This entry covers 6 films that contain sulfur. Their electron affinity and minimum direct gap come from PBEsol+D3 calculations run in GPAW. All calculations start from structures that had already been relaxed with r2SCAN.

<table>
<tr><th>crystal</th><th>crystal structure</th><th>film</th><th>electron affinity (eV)</th><th>minimum direct gap (eV)</th></tr>
<tr><td>GaInS3(11-20)</td><td>R3c</td><td>9.5 Å</td><td>5.3</td><td>1.03</td></tr>
<tr><td>ZnHgTeS(11-20)</td><td>P3m1</td><td>8.6 Å</td><td>4.4</td><td>1.21</td></tr>
<tr><td>Cd5SeS4(100)</td><td>Imm2</td><td>8.3 Å</td><td>4.4</td><td>1.60</td></tr>
<tr><td>MgBeHgS3(11-20)</td><td>P3m1</td><td>7.7 Å</td><td>3.9</td><td>1.94</td></tr>
<tr><td>BaCSNCl(010)</td><td>P2_1/m</td><td>9.3 Å</td><td>1.7</td><td>4.05</td></tr>
<tr><td>BeS(10-10)</td><td>wurtzite</td><td>8.9 Å</td><td>1.5</td><td>5.00</td></tr>
</table>

Crystals with a larger minimum direct gap mostly have a smaller electron affinity. Looking at the electron affinity, BeS(10-10) is at the low end of the table with 1.5 eV and GaInS3(11-20) at the high end with 5.3 eV.